Listed are 18 crystals of two elements. For each, mean nearest-neighbour distance and density of states near the Fermi level were calculated with vdW-DF3-opt2, using Quantum ESPRESSO 7.5.

```
crystal             mean nearest-neighbour distance (Å)  DOS within 0.2 eV of the Fermi level (states/eV per atom)
NiPt (CsCl type)                                 2.5601                                                       1.72
PtMo (Pmma)                                      2.7358                                                       0.75
Ti3C2 (P-3m1)                                    2.0959                                                       0.65
Nb3C2 (P-3m1)                                    2.1723                                                       0.57
Ta3C2 (P-3m1)                                    2.1772                                                       0.56
Zr3C2 (P-3m1)                                    2.2793                                                       0.51
MoB (Cmcm)                                       2.0796                                                       0.45
MoB2 (I4_1/amd)                                  1.9809                                                       0.44
AlNi (CsCl type)                                 2.4885                                                       0.41
LiPd (CsCl type)                                 2.5640                                                       0.34
NbB2 (I4_1/amd)                                  1.9988                                                       0.34
AlPd (CsCl type)                                 2.6488                                                       0.32
InAg3 (Cu3Au type)                               2.9594                                                       0.31
TaB2 (I4_1/amd)                                  1.9917                                                       0.30
BP (NiAs type)                                   2.1841                                                       0.28
MgB2 (P6/mmm)                                    2.0106                                                       0.23
TiS2 (rutile)                                    2.3648                                                       0.13
AlB2 (P6/mmm)                                    1.9525                                                       0.13
```

The largest value of mean nearest-neighbour distance belongs to InAg3 (2.9594 Å), the smallest to AlB2 (1.9525 Å). No clear dependence of density of states near the Fermi level on mean nearest-neighbour distance is apparent in these data. For NiPt and LiPd, mean nearest-neighbour distance is nearly the same, 2.5601 Å and 2.5640 Å. Density of states near the Fermi level, at 1.72 states/eV per atom and 0.34 states/eV per atom, is clearly different.